Point defects in crystals that contain aluminium: maximum atomic spin moment and maximum gap near the Fermi level

The maximum atomic spin moment and maximum gap near the Fermi level of 11 point defects in crystals that contain aluminium were computed with PBE+D3(BJ) in VASP 6.6.1. The table collects the results. Before these calculations, the structures were relaxed with PBE.

```json
[
  {"crystal": "AlB5N6", "crystal structure": "P31m", "defect": "N vacancy (site 1 of 3), cell of 35 atoms", "max. spin moment of an atom (μB)": 0.278, "max. gap near the Fermi level (eV)": 2.2},
  {"crystal": "Al2AsP", "crystal structure": "P-4m2", "defect": "As vacancy, cell of 31 atoms", "max. spin moment of an atom (μB)": 0.033, "max. gap near the Fermi level (eV)": 0.4},
  {"crystal": "AlAs", "crystal structure": "wurtzite", "defect": "As vacancy, cell of 47 atoms", "max. spin moment of an atom (μB)": 0.115, "max. gap near the Fermi level (eV)": 0.9},
  {"crystal": "Al3BiO6", "crystal structure": "R3", "defect": "Ge-doped, cell of 40 atoms", "max. spin moment of an atom (μB)": 0.287, "max. gap near the Fermi level (eV)": 1.6},
  {"crystal": "AlGa3S6", "crystal structure": "Cm", "defect": "Ga vacancy (site 3 of 3), cell of 29 atoms", "max. spin moment of an atom (μB)": 0.223, "max. gap near the Fermi level (eV)": 0.8},
  {"crystal": "AlGaO3", "crystal structure": "R3c", "defect": "Ga vacancy, cell of 39 atoms", "max. spin moment of an atom (μB)": 0.411, "max. gap near the Fermi level (eV)": 3.4},
  {"crystal": "NaAlO2", "crystal structure": "R-3m", "defect": "Pb-doped, +1.2% biaxial strain in the (0001) plane, cell of 28 atoms", "max. spin moment of an atom (μB)": 0.241, "max. gap near the Fermi level (eV)": 2.2},
  {"crystal": "AlInO3", "crystal structure": "P6_3/mmc", "defect": "Mg-doped, cell of 30 atoms", "max. spin moment of an atom (μB)": 0.123, "max. gap near the Fermi level (eV)": 2.1},
  {"crystal": "AlGaCu2S4", "crystal structure": "I-4", "defect": "Cu vacancy (site 1 of 2), +2.25% biaxial strain in the (001) plane, cell of 31 atoms", "max. spin moment of an atom (μB)": 0.084, "max. gap near the Fermi level (eV)": 1.2},
  {"crystal": "Al4GaAs5", "crystal structure": "Imm2", "defect": "Al vacancy (site 1 of 2), cell of 29 atoms", "max. spin moment of an atom (μB)": 0.116, "max. gap near the Fermi level (eV)": 1.0},
  {"crystal": "Al3GaO6", "crystal structure": "Cm", "defect": "Ge-doped, cell of 40 atoms", "max. spin moment of an atom (μB)": 0.318, "max. gap near the Fermi level (eV)": 2.5}
]
```

The maximum atomic spin moment is largest for the Ga vacancy in AlGaO3 and smallest for the As vacancy in Al2AsP. There is a tendency for the maximum atomic spin moment to increase with the maximum gap near the Fermi level.

For the Cu vacancy in AlGaCu2S4 and the Ga vacancy in AlGa3S6 the order is not as expected. The Cu vacancy in AlGaCu2S4 has a larger maximum gap near the Fermi level (1.2 eV against 0.8 eV) and a smaller maximum atomic spin moment (0.084 μB against 0.223 μB). The mean maximum atomic spin moment is 0.088 μB over the 3 crystals that contain arsenic and 0.246 μB over the remaining ones.